## Computed values of density, mean nearest-neighbour distance and formation energy across crystals of space group P4_2/mnm that contain oxygen

Calculations with r2SCAN in GPAW 26.7.0 were carried out for 6 crystals of space group P4_2/mnm that contain oxygen. The table gives the resulting density, mean nearest-neighbour distance and formation energy. Unlike the other columns, the mean atomic mass is derived from the formula alone and was not calculated.

\begin{tabular}{lrrrr}
\hline
crystal & density (g/cm³) & mean nearest-neighbour distance (Å) & mean atomic mass (u) & formation energy (eV/atom) \\
\hline
BiO2 & 8.710 & 2.219 & 80.33 & -1.0018 \\
HfO2 & 9.255 & 2.089 & 70.16 & -3.7590 \\
Ta2CuO6 & 8.421 & 1.986 & 57.94 & -2.5206 \\
SnO2 & 6.948 & 2.055 & 50.24 & -1.8865 \\
Nb2MoO6 & 6.071 & 2.011 & 41.97 & -2.5388 \\
VO2 & 4.732 & 1.906 & 27.65 & -2.5812 \\
\hline
\end{tabular}

The mean nearest-neighbour distance ranges from 1.906 Å for VO2 to 2.219 Å for BiO2. In general, the mean nearest-neighbour distance is larger where the mean atomic mass is higher, with some exceptions. One departure from the trend concerns Ta2CuO6 and SnO2. With a mean atomic mass of 57.94 u, Ta2CuO6 lies above SnO2 at 50.24 u, but its mean nearest-neighbour distance, 1.986 Å, is smaller than that of SnO2, 2.055 Å.